Calculated maximum atomic spin moment and gap between filled and empty levels for point defects in crystals that contain manganese

Using VASP at the LDA level, we calculated the maximum atomic spin moment and gap between filled and empty levels of 8 point defects in crystals that contain manganese. The values are listed below.

| crystal | crystal structure | defect | max. spin moment of an atom (μB) | gap between filled and empty levels (eV) |
|---|---|---|---|---|
| MnCr2O4 | I4_1md | Pd-doped, cell of 28 atoms | 3.964 | 0.06 |
| HfMnO3 | R3c | Cu interstitial, cell of 41 atoms | 4.150 | 0.36 |
| Mn2MoSnO7 | Cm | O vacancy (site 1 of 5), cell of 32 atoms | 4.040 | 0.00 |
| HfTiMn2O6 | R3 | Nb-doped, cell of 40 atoms | 3.952 | 0.06 |
| KLiMnO2 | C2/m | Li vacancy, cell of 29 atoms | 4.046 | 0.00 |
| Sr2TiMnO6 | Fm-3m | F-doped, cell of 40 atoms | 2.387 | 0.00 |
| Mg3MnTe4 | P-4m2 | H interstitial, cell of 33 atoms | 3.930 | 0.90 |
| Li2MnO3 | C2/m | Pt-doped, cell of 36 atoms | 2.861 | 0.02 |

No clear trend links the gap between filled and empty levels to the maximum atomic spin moment in these results.